## Computed density of states near the Fermi level, net spin moment per atom and degree of spin polarisation near the Fermi level: crystals that contain nickel

Below are density of states near the Fermi level, net spin moment per atom and degree of spin polarisation near the Fermi level of 8 crystals that contain nickel, all computed with r2SCAN using VASP 6.6.1. Relaxation of the structures was done earlier with PBE.

| crystal | structure | DOS within 0.2 eV of the Fermi level (states/eV per atom) | net moment per atom (μB) | degree of spin polarisation (%) |
|---|---|---|---|---|
| Fe2CoNi | R3m | 0.91 | 2.014 | 71.3 |
| FeNi | CsCl type | 1.32 | 1.915 | 77.4 |
| FeCo2Ni | P3m1 | 0.62 | 1.760 | 59.1 |
| Co2NiCu | Pmm2 | 0.88 | 1.079 | 65.7 |
| NiPt2Rh | P3m1 | 1.11 | 0.725 | 40.8 |
| CoNi3Ag2Sn2 | Pm | 0.56 | 0.286 | 24.7 |
| Ba2VNiO6 | P4/mmm | 0.32 | 0.163 | 55.6 |
| CoNiSi2 | Pmm2 | 0.24 | 0.115 | 30.2 |

Crystals whose density of states near the Fermi level is higher tend to have a larger net spin moment per atom as well. This does not hold for NiPt2Rh and FeCo2Ni. Although NiPt2Rh has the higher density of states near the Fermi level (1.11 states/eV per atom against 0.62 states/eV per atom), its net spin moment per atom of 0.725 μB is smaller than the 1.760 μB of FeCo2Ni.

Of all entries, FeNi has the highest density of states near the Fermi level, at 1.32 states/eV per atom, and CoNiSi2 the lowest, at 0.24 states/eV per atom. Crystals that contain iron (3 in all) average 0.95 states/eV per atom in density of states near the Fermi level, against 0.62 states/eV per atom for the remaining ones.